Below are 8 films with (001) faces with their ionisation energy, electron affinity and minimum direct gap, each calculated with PBE+D3 using CP2K. The structures were relaxed beforehand with PBEsol.

\begin{tabular}{lrrrrr}
\hline
crystal & crystal structure & film & ionisation energy (eV) & electron affinity (eV) & minimum direct gap (eV) \\
\hline
LiAlO2(001) & P4\_12\_12 & 4.7 Å & 6.16 & 2.6 & 3.5 \\
KCl(001) & rock salt & 18.7 Å & 6.26 & 1.1 & 5.1 \\
Mg5Zn2O7(001) & C2/m & 13.2 Å & 4.37 & 2.4 & 2.7 \\
BaCl2(001) & Pnma & 18.7 Å & 6.61 & 1.5 & 5.1 \\
Hg2P3Cl(001) & C2/c & 3.7 Å & 5.31 & 3.4 & 2.2 \\
LaGaO3(001) & Pnma & 8.3 Å & 6.01 & 3.3 & 2.7 \\
Na3PS4(001) & I-43m & 13.8 Å & 5.85 & 3.4 & 2.4 \\
MgSiO3(001) & C2/c & 9.8 Å & 6.30 & 3.4 & 3.1 \\
\hline
\end{tabular}

Crystals with a larger minimum direct gap mostly have a higher ionisation energy. Mg5Zn2O7(001) runs against this: its minimum direct gap is larger than that of Na3PS4(001) (2.7 eV against 2.4 eV), but its ionisation energy is lower (4.37 eV against 5.85 eV). The ionisation energy is highest for BaCl2(001) (6.61 eV) and lowest for Mg5Zn2O7(001) (4.37 eV).